The maximum shift of a host atom and density of states near the Fermi level of point defects in crystals that contain silicon

For 9 point defects in crystals that contain silicon, the following table gives the maximum shift of a host atom and density of states near the Fermi level as calculated with PBEsol in the unnamed plane-wave code.

| crystal | crystal structure | defect | max. shift of a host atom (Å) | DOS within 0.4 eV of the Fermi level (states/eV per atom) |
|---|---|---|---|---|
| Ti4Ni3IrSi4 | Pm | Ir-on-Ni antisite (site 3 of 3), cell of 24 atoms | 0.09 | 0.622 |
| Ti2SiGe | Pm | Ti vacancy (site 6 of 8), cell of 31 atoms | 0.10 | 0.616 |
| TiTaSi2 | P-6m2 | Ta vacancy, cell of 35 atoms | 0.15 | 0.540 |
| Sc2AlSi2 | P4/mbm | B interstitial, cell of 31 atoms | 0.11 | 0.399 |
| Ti6AlSiC4 | P-6m2 | Al vacancy, cell of 47 atoms | 0.03 | 0.399 |
| SrAg2Si2 | I4/mmm | Si vacancy, cell of 24 atoms | 0.07 | 0.353 |
| HfTiSi2Ge2 | F222 | C interstitial, cell of 37 atoms | 0.32 | 0.341 |
| Si3Sn | R-3m | Sn interstitial, cell of 33 atoms | 2.33 | 0.171 |
| Si2Ge7Sn | R3m | Ge-on-Si antisite (next to 3 Ge and 1 Sn), cell of 40 atoms | 0.04 | 0.070 |

The Ir-on-Ni antisite in Ti4Ni3IrSi4 has the highest density of states near the Fermi level in the table, 0.622 states/eV per atom, and the Ge-on-Si antisite in Si2Ge7Sn has the lowest, 0.070 states/eV per atom. The table shows no clear relation between the maximum shift of a host atom and the density of states near the Fermi level.